Crystals that contain rhenium: densities

Here are 20 crystals that contain rhenium with their densities. The values come from PBEsol calculations run in the unnamed plane-wave code. Mean atomic mass is just worked out from the formula, so it isn't a computed result like the other columns.

\begin{tabular}{lrrr}
\hline
crystal & structure & density (g/cm³) & mean atomic mass (u) \\
\hline
TiNb2Re & P2/m & 10.77 & 104.97 \\
CrReSe6 & P4/m & 6.43 & 89.00 \\
OsRe3 & Pm-3n & 21.28 & 187.22 \\
Sr2LiReO6 & P4/mmm & 6.43 & 46.44 \\
NaAuRe2O8 & I-4 & 7.28 & 60.03 \\
ReWO6 & Pmma & 7.21 & 58.26 \\
LiAuRe2O8 & I-4 & 7.41 & 58.69 \\
Y2ReO5 & P4/n & 7.41 & 55.50 \\
NbRe & Cmme & 14.54 & 139.56 \\
AgAuRe2O8 & I-4 & 8.20 & 67.10 \\
ReMoO6 & P4/mmm & 5.88 & 47.27 \\
Sr2MgReS6 & Fm-3m & 4.48 & 57.81 \\
Sr5Re5Si6 & Cm & 6.74 & 96.10 \\
KAuRe2O8 & I-4 & 6.82 & 61.37 \\
ReWS6 & P4/m & 5.76 & 70.30 \\
ReW3O12 & Pmm2 & 7.07 & 58.11 \\
Zr2Cr2ReW & C2/m & 11.26 & 109.42 \\
YReSi & P4/nmm & 9.05 & 101.07 \\
Fe3Re & P6\_3/mmc & 13.39 & 88.44 \\
HfCdFe2Re2 & Pm & 14.30 & 129.17 \\
\hline
\end{tabular}

Broadly, the crystals with a higher density are the ones with a higher mean atomic mass, though there are exceptions. Y2ReO5 doesn't fit that tendency. Its density is higher than that of ReWS6 (7.41 g/cm³ against 5.76 g/cm³), yet its mean atomic mass is lower (55.50 u against 70.30 u).

Even though its atoms are heavier, ReWS6 comes out less dense than Y2ReO5. The reason is the volume per atom, 20.3 Å³ for ReWS6 versus 12.4 Å³ for Y2ReO5. Since density is mean atomic mass divided by that volume, the extra room more than cancels the extra mass. The mean density is 5.88 g/cm³ among the 3 crystals that contain strontium and 9.65 g/cm³ among the remaining ones.